**A survey of band gap and formation energy in crystals that contain sulfur**

All entries in the table below, the band gap and formation energy of 11 crystals that contain sulfur, are results of calculations with PBE+D3(BJ) performed in Quantum ESPRESSO 7.5.

| crystal | band gap (eV) | formation energy (eV/atom) |
|---|---|---|
| GaS (P6_3/mmc) | 1.55 | −0.734 |
| AlGaIn2Se2S2 (Pm) | 1.00 | −0.609 |
| Al8Te3Se3S2 (Pm) | 0.92 | −0.552 |
| Bi2Sb2Te3S3 (R3m) | 0.43 | −0.311 |
| Bi4Te3S3 (C2/m) | 0.00 | −0.305 |
| GaAuS2 (R3m) | 0.00 | −0.305 |
| Bi3Sb3Te6SeS2 (Cm) | 0.16 | −0.259 |
| MgCdS10 (C2/m) | 0.66 | −0.195 |
| BiSb3Te4S2 (R3m) | 0.00 | −0.195 |
| Hg6SeS5 (P3m1) | 0.00 | −0.185 |
| Ga4Au4Se7S (P3m1) | 0.00 | −0.073 |

There is a general tendency for the formation energy to be lower where the band gap is larger. One exception is MgCdS10: its band gap of 0.66 eV is larger than that of Bi4Te3S3 (0.00 eV), but its formation energy, −0.195 eV/atom, is higher than the −0.305 eV/atom of Bi4Te3S3.